**Calculated density of states near the Fermi level, net spin moment per atom and formation energy of crystals of three elements**

This table contains 11 crystals of three elements. Their density of states near the Fermi level, net spin moment per atom and formation energy were computed in VASP with PBEsol.

```
crystal,structure,DOS within 0.2 eV of the Fermi level (states/eV per atom),net moment per atom (μB),formation energy (eV/atom)
KCrAs,P4/nmm,0.834,0.0,-0.190
Al2CoNi,Pm,0.646,0.1,-0.334
VGaSb,P3_112,0.699,0.1,-0.090
CrGaP,P-62m,0.786,0.1,-0.086
VNiPd,P4/nmm,1.028,0.3,0.042
ErZrC4,Pmmm,0.882,0.4,0.103
CrIn2F4,I4/mmm,0.343,0.5,-1.805
MnNi2Cu2,I4/mmm,1.187,0.8,0.128
DyFePd4,P-6m2,1.676,1.4,-0.336
MnFe2Co2,Fmm2,1.342,1.9,0.070
LiTbPb,half-Heusler,3.791,2.0,-0.297
```

A tendency is seen for the net spin moment per atom to rise with the density of states near the Fermi level: a higher density of states near the Fermi level mostly goes with a larger net spin moment per atom. Against the trend, a higher density of states near the Fermi level is found for KCrAs than for CrIn2F4 (0.834 states/eV per atom and 0.343 states/eV per atom), whereas the net spin moment per atom of KCrAs is smaller: 0.0 μB, compared with 0.5 μB.